## Crystals that contain tungsten compared by densities of states near the Fermi level

Using VASP with LDA, we calculated the densities of states near the Fermi level of 10 crystals that contain tungsten. Here are the numbers. Before these calculations, all structures were relaxed with PBE. Unlike the other columns, the mean atomic mass is simply worked out from the formula.

```
crystal           DOS within 0.2 eV of the Fermi level (states/eV per atom)  mean atomic mass (u)
WSi2C3 (Imm2)                                                          0.48                  46.0
TiWCN (Pmm2)                                                           0.65                  64.4
TiNi3Cu3W (Pmm2)                                                       0.86                  74.8
WP2 (Cmc2_1)                                                           0.18                  81.9
WSiGe (I4mm)                                                           0.18                  94.9
HfGa6W (C2/m)                                                          0.38                  97.6
TaGa6W (C2/m)                                                          0.46                  97.9
TaWC (C2/m)                                                            0.37                 125.6
W2Mo3 (C2/m)                                                           0.59                 131.1
W5Mo (Cmmm)                                                            0.52                 169.2
```

For this set of crystals, knowing the mean atomic mass tells us little about the density of states near the Fermi level.